**Computed effective hole masses of crystals of space group P-3m1**

We calculate the effective hole masses of 6 crystals of space group P-3m1 with PBE in CP2K 2026.2 and collect the values in the table below. Before these calculations, r2SCAN relaxes the crystal structures. Unlike the other columns, the mean atomic mass follows directly from the formula.

| crystal | mean atomic mass (u) | hole mass (mₑ) |
|---|---|---|
| CaAl2C2 | 23.61 | 0.47 |
| La2YAl3O9 | 39.44 | 0.82 |
| Ba3HfTi2O9 | 55.35 | 1.12 |
| Ba3Hf2TiO9 | 64.06 | 1.13 |
| Nb2Pb4O9 | 77.24 | 1.42 |
| LaLuAl2O6 | 46.38 | 1.75 |

LaLuAl2O6 has the largest effective hole mass in the table, 1.75 mₑ, and CaAl2C2 the smallest, 0.47 mₑ. Crystals with a higher mean atomic mass mostly have a larger effective hole mass as well. Ba3Hf2TiO9 and LaLuAl2O6 go against this tendency: Ba3Hf2TiO9 has the higher mean atomic mass (64.06 u against 46.38 u), yet its effective hole mass is smaller (1.13 mₑ against 1.75 mₑ).